# Density, lattice parameter c and lattice parameter b for a set of crystals of space group Amm2 that contain phosphorus

Calculated density, lattice parameter c and lattice parameter b are given for 10 crystals of space group Amm2 that contain phosphorus. The calculations used PBEsol and were run in ABINIT.

| crystal | density (g/cm³) | c (Å) | b (Å) |
|---|---|---|---|
| AlGa3AsP3 | 4.02 | 11.0079 | 7.7871 |
| AlGa2InP4 | 3.91 | 11.1472 | 7.8541 |
| Al2GaInAs3P | 4.38 | 11.4233 | 8.1079 |
| Al2Ga2AsP3 | 3.58 | 11.0182 | 7.7999 |
| Al4AsP3 | 2.71 | 11.0500 | 7.8158 |
| Ga2In2Sb3P | 5.44 | 12.3629 | 8.6695 |
| Al2Ga2Sb3P | 4.61 | 11.9180 | 8.4506 |
| AlGa3P4 | 3.69 | 10.9002 | 7.7124 |
| Al3GaAsP3 | 3.14 | 11.0352 | 7.8078 |
| Ga4AsP3 | 4.47 | 10.9899 | 7.7743 |

The largest lattice parameter c in the table belongs to Ga2In2Sb3P (12.3629 Å), the smallest to AlGa3P4 (10.9002 Å). For all crystals listed, the order by lattice parameter b matches the order by lattice parameter c without deviation.